Films with (100) faces: surface energy, net spin moment per atom and mean nearest-neighbour distance

Unnamed-code calculations at the PBEsol level gave the surface energy, net spin moment per atom and mean nearest-neighbour distance of 15 films with (100) faces shown in the table.

| crystal | crystal structure | film | surface energy (J/m²) | net moment per atom (μB) | mean nearest-neighbour distance (Å) |
|---|---|---|---|---|---|
| VO2(100) | Pnma | 9.3 Å | 0.50 | 0.3 | 1.81 |
| CaMnBi2(100) | P4/nmm | 4.5 Å | 0.56 | 1.0 | 2.90 |
| TiVO4(100) | P-42_1m | 9.1 Å | 0.70 | 0.2 | 1.82 |
| TiNbO4(100) | I-4m2 | 5.9 Å | 0.80 | 0.0 | 1.90 |
| La2Co2Se2O3(100) | I4/mmm | 6.0 Å | 0.89 | 0.4 | 2.19 |
| Sr2FeClO3(100) | P4/nmm | 5.8 Å | 0.90 | 0.6 | 2.21 |
| Sr2NbRuO6(100) | I4/m | 5.6 Å | 1.12 | 0.1 | 1.99 |
| YMnAl(100) | P4/nmm | 6.3 Å | 1.46 | 0.7 | 2.57 |
| MgMnGe(100) | P4/nmm | 5.7 Å | 1.51 | 0.8 | 2.52 |
| YMnSi(100) | P4/nmm | 7.8 Å | 1.78 | 0.6 | 2.48 |
| CaFe2P2(100) | I4/mmm | 3.8 Å | 1.98 | 0.7 | 2.33 |
| CoRh(100) | C2/m | 8.3 Å | 2.38 | 1.2 | 2.47 |
| Ti3Cr2N5(100) | C2/m | 8.5 Å | 2.69 | 0.3 | 1.93 |
| FeP(100) | Pnma | 7.6 Å | 2.93 | 0.5 | 2.20 |
| Mg4NiO5(100) | C2/m | 8.6 Å | 3.12 | 0.2 | 1.98 |

A larger mean nearest-neighbour distance usually goes together with a larger net spin moment per atom in this table. The trend is broken by Sr2NbRuO6(100) and VO2(100). With 1.99 Å, Sr2NbRuO6(100) has a larger mean nearest-neighbour distance than VO2(100) with 1.81 Å, but the net spin moment per atom of Sr2NbRuO6(100) (0.1 μB) is smaller than that of VO2(100) (0.3 μB). YMnSi(100) and CoRh(100) have nearly the same mean nearest-neighbour distance (2.48 Å and 2.47 Å) but clearly different net spin moments per atom (0.6 μB and 1.2 μB). The net spin moment per atom is largest for CoRh(100) (1.2 μB) and smallest for TiNbO4(100) (0.0 μB). For the 7 crystals that contain oxygen, the mean net spin moment per atom is 0.3 μB. The rest have a mean of 0.7 μB.